### Crystals of space group R3m that contain carbon: calculated Fermi velocity and density of states near the Fermi level

The table below lists the Fermi velocity and density of states near the Fermi level of 10 crystals of space group R3m that contain carbon, calculated at the PBE level with CP2K 2026.2.

| crystal | mean Fermi velocity (×10⁵ m/s) | DOS within 0.2 eV of the Fermi level (states/eV per atom) |
|---|---|---|
| GePbC2 | 6.355 | 0.32 |
| BaHfCCl | 5.243 | 0.35 |
| HfWCN | 6.476 | 0.31 |
| NbWCN | 6.072 | 0.36 |
| HfTaSiC | 4.291 | 0.60 |
| ZrTaSiC | 4.133 | 0.63 |
| TiTaC2 | 4.915 | 0.35 |
| NbVCN | 4.503 | 0.43 |
| TaWSiC | 4.183 | 0.71 |
| TaGaGeC | 6.858 | 0.39 |

The Fermi velocity ranges from 4.133 ×10⁵ m/s for ZrTaSiC to 6.858 ×10⁵ m/s for TaGaGeC. Across the table, the Fermi velocity generally runs opposite to the density of states near the Fermi level: where the density of states near the Fermi level is higher, the Fermi velocity is usually lower. Not all pairs follow the trend. For TaGaGeC, the density of states near the Fermi level is higher than for BaHfCCl (0.39 states/eV per atom against 0.35 states/eV per atom), while the Fermi velocity of TaGaGeC (6.858 ×10⁵ m/s) is higher than that of BaHfCCl (5.243 ×10⁵ m/s). Calculations of this kind do not show whether all of these crystals can be made, and some of them exist only on paper.